Values of density, band gap and volume per atom for crystals that contain antimony

This table gives calculated density, band gap and volume per atom for 9 crystals that contain antimony. The calculations used r2SCAN and were run in the unnamed code.

| crystal | structure | density (g/cm³) | band gap (eV) | volume per atom (Å³) |
|---|---|---|---|---|
| Li3SbO4 | I4/mmm | 4.705 | 2.7 | 9.1 |
| MnCuSb | I-4m2 | 7.090 | 0.0 | 18.8 |
| Ga5Sb4P | P4/mmm | 6.618 | 0.0 | 21.7 |
| AlGa2SbAs2 | Pm | 4.894 | 0.6 | 24.8 |
| Na3SbSe2S2 | Fmm2 | 3.416 | 1.9 | 25.1 |
| AuSb2 | Pa-3 | 9.568 | 0.0 | 25.5 |
| AuBi2Sb2 | Aea2 | 9.890 | 0.0 | 28.8 |
| AlIn3Sb4 | P-43m | 5.298 | 0.5 | 33.6 |
| Bi5Sb3 | R3m | 8.371 | 0.0 | 35.0 |

Of the crystals listed, AuBi2Sb2 has the highest density, at 9.890 g/cm³, and Na3SbSe2S2 has the lowest, at 3.416 g/cm³. Across the table, the band gap is usually smaller where the density is higher. Against this tendency, the band gap of Li3SbO4 is larger than that of Na3SbSe2S2, 2.7 eV as opposed to 1.9 eV, even though Li3SbO4 has the higher density of the two (4.705 g/cm³ as opposed to 3.416 g/cm³).